### Notes on single layers: work function and density of states near the Fermi level

Below you find the work function and density of states near the Fermi level for 9 single layers. The numbers are calculated values. We used rVV10 in VASP 6.6.1. The structures used here come from an earlier relaxation with PBE+D3(BJ).

```
crystal,work function (eV),DOS within 0.2 eV of the Fermi level (states/eV per atom)
WTe2,4.486,0.18
WMoTe4,4.553,0.20
HfTaTe2S2,4.719,0.54
In2BiSb,4.808,0.25
TaNbPdSe6,5.268,0.18
Sn2Pb2Se3S3,5.660,0.57
TaWS4,5.888,0.41
ZrSnSe4,5.891,0.21
ZrSnSe2S2,5.995,0.16
```

In this table, the work function and the density of states near the Fermi level show no clear relation.